For 6 crystals with the cubic perovskite structure, the table reports net spin moment per atom, mean nearest-neighbour distance and shear modulus as obtained from calculations with r2SCAN. These calculations were carried out in the unnamed plane-wave code.

```
crystal	net moment per atom (μB)	mean nearest-neighbour distance (Å)	shear modulus (GPa)
MnHgO3	0.61	2.04	88.36
CaRuO3	0.41	2.11	87.12
RuPbO3	0.42	2.15	84.35
BaRuO3	0.46	2.18	102.14
KMnF3	0.00	2.26	31.45
RbMnF3	0.00	2.29	33.77
```

In most cases, a higher shear modulus goes with a larger net spin moment per atom. A counterexample is found in CaRuO3 and RuPbO3. With 87.12 GPa against 84.35 GPa, CaRuO3 has the higher shear modulus. With 0.41 μB against 0.42 μB, its net spin moment per atom is still smaller than that of RuPbO3.

Across the table, the shear modulus is highest for BaRuO3 and lowest for KMnF3. The two values are 102.14 GPa and 31.45 GPa. Averaged over the 3 crystals that contain ruthenium, the shear modulus is 91.20 GPa. For the rest of the table the mean is 51.19 GPa.